Point defects in crystals that contain tantalum and their density of states near the Fermi level and distance to the site's neighbours

This table covers 16 point defects in crystals that contain tantalum. It gives their density of states near the Fermi level and distance to the site's neighbours, calculated with PBE. The program was VASP.

```
crystal      crystal structure                      defect  DOS within 0.4 eV of the Fermi level (states/eV per atom)  mean distance to neighbours (Å)
Na2TaZnO4                P-6m2                       25% N                                                        0.1                             2.06
Ta4NbC5                   C2/m   N-doped, cell of 30 atoms                                                        0.3                             2.30
ScTaB4                    Pmmm  Hf-doped, cell of 24 atoms                                                        0.1                             2.48
ZrTa2C3                   C2/m                      25% Sc                                                        0.3                             2.30
TiTaAl4                   Imma  Sn-doped, cell of 24 atoms                                                        0.5                             2.88
Ta3Nb3As2P4                 Cm                    11.1% Hf                                                        0.3                             2.61
TaNb3                    Fm-3m  Zr-doped, cell of 32 atoms                                                        1.4                             2.92
TaNb3N4                  P-6m2  Mo-doped, cell of 32 atoms                                                        0.1                             2.22
TaMoN2                    P3m1                     6.25% C                                                        0.3                             2.18
TaNbC2                   P-3m1  Bi-doped, cell of 32 atoms                                                        0.3                             2.34
Ta4C3                      R3m  Cl-doped, cell of 28 atoms                                                        0.4                             2.47
HfTaSe4                      –             4.17% Bi, sheet                                                        0.4                             2.99
TiTaNbAl9                 Fmm2  Zn-doped, cell of 36 atoms                                                        0.3                             2.83
HfTaNbC3                 P-3m1  Ti-doped, cell of 36 atoms                                                        0.3                             2.25
TiTaMo6                 P4/mmm  Mg-doped, cell of 32 atoms                                                        0.7                             2.78
TaSe2                        –              14.3% Y, sheet                                                        0.5                             2.83
```

- The largest distance to the site's neighbours belongs to HfTaSe4 with 4.17% Bi, at 2.99 Å. The smallest distance to the site's neighbours belongs to Na2TaZnO4 with 25% N, at 2.06 Å.
- In most cases a higher density of states near the Fermi level goes with a larger distance to the site's neighbours. This is a tendency, not a law.
- Compare TaMoN2 with 6.25% C and Hf-doped ScTaB4. The density of states near the Fermi level of TaMoN2 with 6.25% C is higher: 0.3 states/eV per atom against 0.1 states/eV per atom. But its distance to the site's neighbours is smaller: 2.18 Å against 2.48 Å.
- Split the table. The 3 crystals that contain titanium average 2.83 Å in distance to the site's neighbours. The others average 2.46 Å.